Here, 10 point defects in crystals that contain cadmium are listed with their distance to the site's neighbours, substitution energy and change in volume per atom. Each value was computed with MACE-MPA-0 in MACE.

```
crystal      crystal structure                      defect  mean distance to neighbours (Å)  substitution energy (eV)  change in volume (%)
MgZn3Cd2O6                P3m1   B-doped, cell of 36 atoms                           1.5473                     -0.80                -3.433
Zn2CdS3                  I-4m2  Au-doped, cell of 30 atoms                           2.5090                      1.73                -0.419
CdSe               zinc blende  Hg-doped, cell of 32 atoms                           2.7242                      0.85                 0.184
Cd2SeS                    P3m1  As-doped, cell of 36 atoms                           2.5982                      1.38                 0.285
Cd3As2                P4_2/nmc  Te-doped, cell of 40 atoms                           3.0479                     -0.47                 1.244
CdS                zinc blende  Br-doped, cell of 32 atoms                           2.9020                      0.00                 1.562
CdHg2Te3                  P3m1  Br-doped, cell of 24 atoms                           3.1665                     -0.28                 1.846
CdAs2                   I4_122  Pb-doped, cell of 24 atoms                           2.9263                      0.78                 1.945
GaCd2CuSe4               I-42m  Pb-doped, cell of 32 atoms                           2.8536                      1.11                 3.240
Mg2Cd4Se3S3              P-3m1   I-doped, cell of 36 atoms                           3.0044                      1.00                 3.334
```

The largest change in volume per atom in the table belongs to I-doped Mg2Cd4Se3S3 (3.334 %). The smallest change in volume per atom belongs to B-doped MgZn3Cd2O6 (-3.433 %). When the distance to the site's neighbours is larger, the change in volume per atom is usually larger too. Comparing Te-doped Cd3As2 and Pb-doped GaCd2CuSe4 shows an exception. The distance to the site's neighbours is larger for Te-doped Cd3As2 (3.0479 Å) than for Pb-doped GaCd2CuSe4 (2.8536 Å). The change in volume per atom, however, is smaller for Te-doped Cd3As2 (1.244 %) than for Pb-doped GaCd2CuSe4 (3.240 %). Another case is Br-doped CdHg2Te3 compared with I-doped Mg2Cd4Se3S3. Here Br-doped CdHg2Te3 has 3.1665 Å for the distance to the site's neighbours and I-doped Mg2Cd4Se3S3 has 3.0044 Å. For the change in volume per atom, the value of Br-doped CdHg2Te3 is 1.846 % and that of I-doped Mg2Cd4Se3S3 is 3.334 %. This means that Br-doped CdHg2Te3 has the larger distance to the site's neighbours but a smaller change in volume per atom. The defects are neutral. Their energies are for atoms exchanged with the pure elements.